# Crystals of space group P6_3/mmc: volume per atom, density and formation energy

Each row gives the volume per atom, density and formation energy of one of 10 crystals of space group P6_3/mmc, as calculated with MACE-MPA-0 in MACE 0.3.16.

| crystal | volume per atom (Å³) | density (g/cm³) | formation energy (eV/atom) |
|---|---|---|---|
| Si2Ge | 16.5 | 4.323 | 0.5186 |
| Cd2Bi | 27.1 | 8.862 | 0.0895 |
| DyMg2 | 26.4 | 4.433 | 0.0381 |
| Mn3Ge | 11.9 | 8.304 | -0.1068 |
| CaMg2 | 28.4 | 1.730 | -0.1154 |
| Cr2GeC | 11.0 | 7.107 | -0.1202 |
| BeReN2 | 8.3 | 11.108 | -0.1330 |
| LiZn3 | 14.5 | 5.816 | -0.1664 |
| Ru2B3 | 9.3 | 8.368 | -0.2952 |
| Ni2Si | 11.0 | 7.335 | -0.4985 |

The largest volume per atom in the table belongs to CaMg2 (28.4 Å³), the smallest to BeReN2 (8.3 Å³). Crystals with a larger volume per atom mostly have a higher formation energy as well. CaMg2 goes against this: its volume per atom is larger than that of Si2Ge (28.4 Å³ against 16.5 Å³), yet its formation energy is lower (-0.1154 eV/atom against 0.5186 eV/atom).